Below are electron affinity, ionisation energy and minimum direct gap for 18 films with (11-20) faces that contain sulfur. The values were computed with LDA, using SIESTA 5.4.2. Structures: relaxed with PBEsol prior to these calculations.

| crystal | crystal structure | film | electron affinity (eV) | ionisation energy (eV) | minimum direct gap (eV) |
|---|---|---|---|---|---|
| Na3LiS4(11-20) | P-6m2 | 4.3 Å | 2.343 | 3.940 | 1.606 |
| SnPbSeS(11-20) | R3m | 8.4 Å | 3.710 | 4.587 | 1.001 |
| Mg2SeS(11-20) | R-3m | 9.4 Å | 3.900 | 4.808 | 0.908 |
| PtTeS(11-20) | P3m1 | 3.8 Å | 4.100 | 4.820 | 0.990 |
| InTlS2(11-20) | P6_3/mmc | 7.7 Å | 4.185 | 5.497 | 1.312 |
| CdHgTeS(11-20) | R3m | 6.6 Å | 4.346 | 5.566 | 1.220 |
| GaCuS2(11-20) | P3m1 | 5.6 Å | 4.638 | 5.609 | 0.972 |
| InAgSeS(11-20) | R3m | 7.7 Å | 4.552 | 5.637 | 1.085 |
| Mg2TeS(11-20) | P3m1 | 10.7 Å | 3.292 | 5.703 | 2.411 |
| ZnCdSeS(11-20) | P3m1 | 8.0 Å | 3.999 | 6.005 | 2.006 |
| MgZn2S3(11-20) | P3m1 | 5.8 Å | 3.223 | 6.049 | 2.882 |
| Zn2SeS(11-20) | R3m | 3.9 Å | 2.986 | 6.074 | 3.088 |
| ZnHgS2(11-20) | P3m1 | 3.9 Å | 3.515 | 6.119 | 2.604 |
| Zn5Se2S3(11-20) | R3m | 3.9 Å | 2.841 | 6.139 | 3.298 |
| Zn3SeS2(11-20) | R3m | 3.9 Å | 2.837 | 6.249 | 3.412 |
| Zn4CdS5(11-20) | R3m | 7.7 Å | 3.840 | 6.395 | 2.555 |
| LiNbS3(11-20) | R-3 | 6.1 Å | 5.665 | 6.519 | 0.926 |
| LiGaS2(11-20) | P3m1 | 3.8 Å | 3.451 | 6.644 | 3.215 |

Electron affinity ranges from 2.343 eV for Na3LiS4(11-20) to 5.665 eV for LiNbS3(11-20). As a tendency, electron affinity is smaller in crystals whose minimum direct gap is larger. Compare LiGaS2(11-20) and Na3LiS4(11-20): minimum direct gap 3.215 eV against 1.606 eV, electron affinity 3.451 eV against 2.343 eV. Here the larger minimum direct gap comes with an electron affinity that is larger. Mean electron affinity: 3.320 eV for the 7 crystals that contain zinc, 4.017 eV for the rest.